# Point defects in crystals that contain niobium: change in volume per atom, distance to the site's neighbours and density of states near the Fermi level

The table lists the change in volume per atom, distance to the site's neighbours and density of states near the Fermi level of 10 point defects in crystals that contain niobium, calculated with SCAN in VASP 6.6.1.

```
crystal   crystal structure                      defect  change in volume (%)  mean distance to neighbours (Å)  DOS within 0.4 eV of the Fermi level (states/eV per atom)
Nb3Al                 Pm-3n                    12.5% Mg                   0.6                             2.97                                                        1.2
NbS                 WC type                      25% Ta                  -0.6                             2.51                                                        0.6
Nb2PN              P6_3/mmc                      25% Se                   2.5                             2.78                                                        0.5
NbAl                   Cmmm                    16.7% Zn                  -0.8                             2.86                                                        0.5
TaNbN2                P-3m1                       25% S                   9.6                             2.51                                                        0.4
TiNbCN                 P3m1   W-doped, cell of 36 atoms                   0.0                             2.15                                                        0.3
HfNbCN                  R3m  Mo-doped, cell of 28 atoms                  -0.7                             2.26                                                        0.3
Hf4NbC5              I4/mmm                       20% O                  -0.8                             2.33                                                        0.2
Ta3Nb5N8               P3m1                     12.5% O                   0.4                             2.30                                                        0.2
NbN                 WC type  Zr-doped, cell of 36 atoms                   0.7                             2.27                                                        0.2
```

Crystals with a larger distance to the site's neighbours mostly have a higher density of states near the Fermi level as well. Compare Hf4NbC5 with 20% O and W-doped TiNbCN: the distance to the site's neighbours is 2.33 Å for Hf4NbC5 with 20% O and 2.15 Å for W-doped TiNbCN, while the density of states near the Fermi level is 0.2 states/eV per atom and 0.3 states/eV per atom. So the crystal with the larger distance to the site's neighbours here has the lower density of states near the Fermi level. Splitting the table gives a mean density of states near the Fermi level of 0.3 states/eV per atom for the 6 crystals that contain nitrogen and 0.6 states/eV per atom for all others.